### Results table: minimum optical phonon frequency, isotopically pure lattice thermal conductivity at 300 K and minimum direct gap of crystals of space group Imm2

Calculated with PBEsol in VASP, the minimum optical phonon frequency, isotopically pure lattice thermal conductivity at 300 K and minimum direct gap of 14 crystals of space group Imm2 are collected in the table below.

```json
[
  {"crystal": "MgHg2S3", "min. optical phonon at Γ (cm⁻¹)": 27.82, "lattice thermal conductivity at 300 K, single isotopes (W/(m K))": 1.64, "minimum direct gap (eV)": 0.5},
  {"crystal": "MgCd2Te3", "min. optical phonon at Γ (cm⁻¹)": 33.10, "lattice thermal conductivity at 300 K, single isotopes (W/(m K))": 4.60, "minimum direct gap (eV)": 1.2},
  {"crystal": "AlGa2Sb3", "min. optical phonon at Γ (cm⁻¹)": 53.31, "lattice thermal conductivity at 300 K, single isotopes (W/(m K))": 32.15, "minimum direct gap (eV)": 0.4},
  {"crystal": "MgZn2Se2S", "min. optical phonon at Γ (cm⁻¹)": 61.45, "lattice thermal conductivity at 300 K, single isotopes (W/(m K))": 11.67, "minimum direct gap (eV)": 1.7},
  {"crystal": "Al3Sb2P", "min. optical phonon at Γ (cm⁻¹)": 61.62, "lattice thermal conductivity at 300 K, single isotopes (W/(m K))": 29.88, "minimum direct gap (eV)": 0.8},
  {"crystal": "Al3SbP2", "min. optical phonon at Γ (cm⁻¹)": 80.94, "lattice thermal conductivity at 300 K, single isotopes (W/(m K))": 28.08, "minimum direct gap (eV)": 0.6},
  {"crystal": "Al2BAs3", "min. optical phonon at Γ (cm⁻¹)": 88.78, "lattice thermal conductivity at 300 K, single isotopes (W/(m K))": 53.19, "minimum direct gap (eV)": 0.9},
  {"crystal": "AlGa2P2N", "min. optical phonon at Γ (cm⁻¹)": 89.52, "lattice thermal conductivity at 300 K, single isotopes (W/(m K))": 27.96, "minimum direct gap (eV)": 0.4},
  {"crystal": "Al3AsPN", "min. optical phonon at Γ (cm⁻¹)": 95.87, "lattice thermal conductivity at 300 K, single isotopes (W/(m K))": 19.92, "minimum direct gap (eV)": 0.4},
  {"crystal": "Si9Ge", "min. optical phonon at Γ (cm⁻¹)": 99.05, "lattice thermal conductivity at 300 K, single isotopes (W/(m K))": 53.15, "minimum direct gap (eV)": 0.6},
  {"crystal": "Ga3P2N", "min. optical phonon at Γ (cm⁻¹)": 102.62, "lattice thermal conductivity at 300 K, single isotopes (W/(m K))": 45.41, "minimum direct gap (eV)": 0.3},
  {"crystal": "Al2GaP3", "min. optical phonon at Γ (cm⁻¹)": 111.90, "lattice thermal conductivity at 300 K, single isotopes (W/(m K))": 39.70, "minimum direct gap (eV)": 1.8},
  {"crystal": "B3SbAsP", "min. optical phonon at Γ (cm⁻¹)": 136.49, "lattice thermal conductivity at 300 K, single isotopes (W/(m K))": 210.97, "minimum direct gap (eV)": 0.5},
  {"crystal": "AlGa2N3", "min. optical phonon at Γ (cm⁻¹)": 174.89, "lattice thermal conductivity at 300 K, single isotopes (W/(m K))": 125.89, "minimum direct gap (eV)": 2.4}
]
```

Minimum direct gap ranges from 0.3 eV for Ga3P2N up to 2.4 eV for AlGa2N3. Sorting by isotopically pure lattice thermal conductivity at 300 K does not bring the minimum direct gaps into any recognisable pattern.